## Crystals of space group P-62m: mean nearest-neighbour distance and density

For 15 crystals of space group P-62m, the mean nearest-neighbour distance and density were calculated with MACE-MPA-0, using MACE 0.3.16, and the results are collected in the table. The column of mean atomic mass comes from the formula, not from the calculations.

| crystal | mean nearest-neighbour distance (Å) | mean atomic mass (u) | density (g/cm³) |
|---|---|---|---|
| PtRu2 | 2.697 | 132.4 | 15.438 |
| BaNaP | 3.115 | 63.8 | 3.696 |
| Pd2Si | 2.473 | 80.3 | 9.223 |
| HfReSi | 2.585 | 130.9 | 13.707 |
| Pt2Si | 2.428 | 139.4 | 15.636 |
| ZrRuAs | 2.615 | 89.1 | 8.897 |
| Zr6ZnSb2 | 2.856 | 95.1 | 7.260 |
| GdMgGa | 2.927 | 83.8 | 5.999 |
| CaCdGe | 2.909 | 75.0 | 5.330 |
| NaSrAs | 3.090 | 61.8 | 3.747 |
| Ni2Si | 2.356 | 48.5 | 7.314 |
| Mg2Zn | 2.971 | 38.0 | 3.174 |
| Co9Rh2Ir | 2.488 | 77.4 | 10.666 |
| Pt6Si2Ge | 2.445 | 144.4 | 15.824 |
| Pt2Ge | 2.512 | 154.3 | 16.291 |

The mean nearest-neighbour distance and the density move mostly in opposite directions: a larger mean nearest-neighbour distance usually goes with a lower density. Compare PtRu2 with Ni2Si: although PtRu2 has the larger mean nearest-neighbour distance, 2.697 Å as opposed to 2.356 Å, its density (15.438 g/cm³) is higher than that of Ni2Si (7.314 g/cm³). The mean nearest-neighbour distance spans from 2.356 Å for Ni2Si to 3.115 Å for BaNaP.